Below are band gaps of 8 crystals that contain tungsten. None of the values is measured. They were computed in GPAW with PW91. These calculations start from structures relaxed with PBE+D3(BJ). Unlike the other columns, the mean atomic mass is taken from the formula.

\begin{tabular}{lrr}
\hline
crystal & band gap (eV) & mean atomic mass (u) \\
\hline
WS2 (P6\_3/mmc) & 0.875 & 82.7 \\
W3MoSe4S4 (Cm) & 0.831 & 91.0 \\
WMo3S8 (P-6m2) & 0.755 & 60.7 \\
WTeSe (P6\_3mc) & 0.691 & 130.1 \\
Re2W2Se5S3 (P3m1) & 0.000 & 102.6 \\
TaW3Te2Se6 (Pm) & 0.000 & 121.8 \\
W2SnS6 (P3m1) & 0.000 & 75.4 \\
NbWS4 (Pm) & 0.000 & 67.5 \\
\hline
\end{tabular}

There is no clear pattern between the band gap and the mean atomic mass in this data.